# Calculated volume per atom and minimum direct gap for crystals of three elements

Below are calculated values of the volume per atom and minimum direct gap for 10 crystals of three elements, obtained with HSE06 in VASP.

```
crystal          structure  volume per atom (Å³)  minimum direct gap (eV)
ZrTiO4               I-4m2                  12.8                     4.10
CaSnO3    cubic perovskite                  13.0                     4.57
SiGeO4                P2_1                  15.4                     5.89
Sc6AsN5               P31m                  15.8                     2.76
GaAlAs2               P3m1                  22.8                     1.68
NaBeSb            P6_3/mmc                  23.1                     2.12
Ge4Te3Se                Cm                  26.5                     0.66
CsNa2As            Heusler                  28.8                     1.19
Sr2HfSe4            I4/mmm                  29.3                     1.24
AlAgTe2              I-42d                  30.8                     2.07
```

On the whole, crystals with a larger minimum direct gap tend to have a smaller volume per atom, although the trend is not without exceptions. AlAgTe2 and Ge4Te3Se run against this tendency. Although the minimum direct gap of AlAgTe2 is larger, 2.07 eV as against 0.66 eV, its volume per atom (30.8 Å³) is larger than that of Ge4Te3Se (26.5 Å³). The 3 crystals that contain oxygen have a mean volume per atom of 13.7 Å³, compared with 25.3 Å³ for the others.